**Results for phosphorus vacancies: maximum shift of a host atom and outward shift of the neighbours**

Listed below are 9 phosphorus vacancies together with their maximum shift of a host atom and outward shift of the neighbours, as calculated with PBE using the unnamed plane-wave code.

| crystal | crystal structure | defect | max. shift of a host atom (Å) | mean outward shift of neighbours (Å) |
|---|---|---|---|---|
| Nb6AsP5 | C2 | P vacancy (site 2 of 3), cell of 35 atoms | 0.05 | 0.02 |
| MoP | WC type | P vacancy, cell of 35 atoms | 0.05 | 0.01 |
| Co3Ni3P4 | Pmm2 | P vacancy (next to 4 Co and 3 Ni), cell of 29 atoms | 0.24 | 0.08 |
| Cs4PBr | R-3m | P vacancy, cell of 23 atoms | 0.27 | 0.23 |
| AlGa5P6 | P3m1 | P vacancy (site 5 of 6), cell of 47 atoms | 0.27 | -0.11 |
| Ga2AsP | C2 | P vacancy (site 1 of 3), cell of 35 atoms | 0.32 | -0.18 |
| Ga4As3P | R3m | P vacancy, −0.5% biaxial strain in the (0001) plane, cell of 31 atoms | 0.46 | -0.09 |
| Al7As5P2 | R3m | P vacancy (site 1 of 2), cell of 55 atoms | 0.51 | -0.16 |
| AlIn5SbAs3P2 | P1 | P vacancy (next to 4 In), cell of 35 atoms | 0.66 | -0.25 |

Of all entries, the P vacancy in Cs4PBr shows the largest outward shift of the neighbours and the P vacancy in AlIn5SbAs3P2 the smallest, with values of 0.23 Å and -0.25 Å. Crystals with a larger maximum shift of a host atom tend to have a smaller outward shift of the neighbours. One counterexample is the P vacancy in Cs4PBr, whose maximum shift of a host atom of 0.27 Å is larger than that of the P vacancy in MoP (0.05 Å). Its outward shift of the neighbours of 0.23 Å is nevertheless larger than the 0.01 Å found for the P vacancy in MoP. Splitting the table by whether the crystals contain aluminium gives a mean outward shift of the neighbours of -0.17 Å for those 3 and 0.01 Å for the rest.